The table below lists the formation energy, net spin moment per atom and volume per atom of 12 crystals that contain chromium, calculated with PBE+U in VASP 6.6.1. The mean atomic mass follows from the chemical formula, so it does not depend on the calculations.

```
crystal            formation energy (eV/atom)  mean atomic mass (u)  net moment per atom (μB)  volume per atom (Å³)
Na2CrAgO3 (P-1)                        -1.520                  36.3                      0.43                 13.37
CsK2Cr2F9 (P-62c)                      -3.077                  34.7                      0.00                 17.52
CrSnO3 (P2_1/m)                        -1.971                  43.7                      0.60                 11.61
SrCrFeF7 (C2/c)                        -3.241                  32.8                      0.00                 13.23
RbCrPO4 (Pna2_1)                       -2.517                  33.2                      0.00                 16.34
NaCr2O4 (Pnma)                         -2.186                  27.3                      0.71                 10.34
Mn4Cr3CdO12 (R-3)                      -1.907                  34.0                      1.20                 10.49
Rb2CrAg3O4 (Ibam)                      -1.016                  61.1                      0.20                 20.67
CrFeBi2O6 (R3)                         -1.829                  62.2                      0.00                 12.68
CrAg2O3 (Pnna)                         -1.053                  52.6                      0.35                 12.63
LiZn2Cr3O8 (R-3m)                      -2.090                  30.1                      0.50                 10.50
RbCrIn2F10 (Pmma)                      -2.944                  39.8                      0.00                 14.98
```

Splitting the table by whether the crystals contain oxygen gives a mean net spin moment per atom of 0.44 μB for those 9 and 0.00 μB for the rest. The net spin moment per atom and the volume per atom tend to move in opposite directions: where the net spin moment per atom is larger, the volume per atom is mostly smaller. The trend does not hold for Rb2CrAg3O4 and SrCrFeF7. Although the net spin moment per atom of Rb2CrAg3O4 is larger, at 0.20 μB compared with 0.00 μB, its volume per atom is larger: 20.67 Å³ against 13.23 Å³.